Crystals that contain nickel and their calculated density, maximum atomic spin moment, formation energy and volume per atom

The table below lists the density, maximum atomic spin moment, formation energy and volume per atom of 11 crystals that contain nickel, all calculated with PBE in the unnamed plane-wave code.

| crystal | density (g/cm³) | max. spin moment of an atom (μB) | formation energy (eV/atom) | volume per atom (Å³) |
|---|---|---|---|---|
| FeNi3PtIr3 (P-4m2) | 16.0 | 2.613 | −0.010 | 13.02 |
| FeNiF4 (Cmmm) | 4.4 | 3.426 | −1.811 | 12.02 |
| Ni4Pt (R-3m) | 11.7 | 0.753 | 0.032 | 12.17 |
| NiCuAgPd (Cm) | 9.9 | 0.398 | 0.102 | 14.15 |
| FeCoNi4B6 (Cm) | 7.2 | 0.698 | −0.294 | 8.00 |
| NiPd (C2/m) | 10.3 | 0.849 | 0.030 | 13.26 |
| CoNi2Cu3Rh2 (Fmm2) | 9.7 | 1.739 | 0.088 | 12.26 |
| NiPd (CsCl type) | 10.3 | 0.834 | 0.073 | 13.32 |
| Fe2Ni5Cu (Pmmm) | 8.6 | 2.919 | −0.041 | 11.28 |
| Fe3NiSb7As (Pm) | 8.0 | 0.941 | −0.076 | 20.05 |
| CaNi4S8 (R-3m) | 3.4 | 0.884 | −0.484 | 20.20 |

As a rule of thumb, a higher density goes with a higher formation energy in this table, with some exceptions. FeNi3PtIr3 and NiCuAgPd go against this. Although FeNi3PtIr3 has the higher density of the two (16.0 g/cm³ and 9.9 g/cm³), its formation energy of −0.010 eV/atom is lower than the 0.102 eV/atom of NiCuAgPd. Keep in mind that PBE usually overestimates volumes slightly. The densities are therefore slightly too low.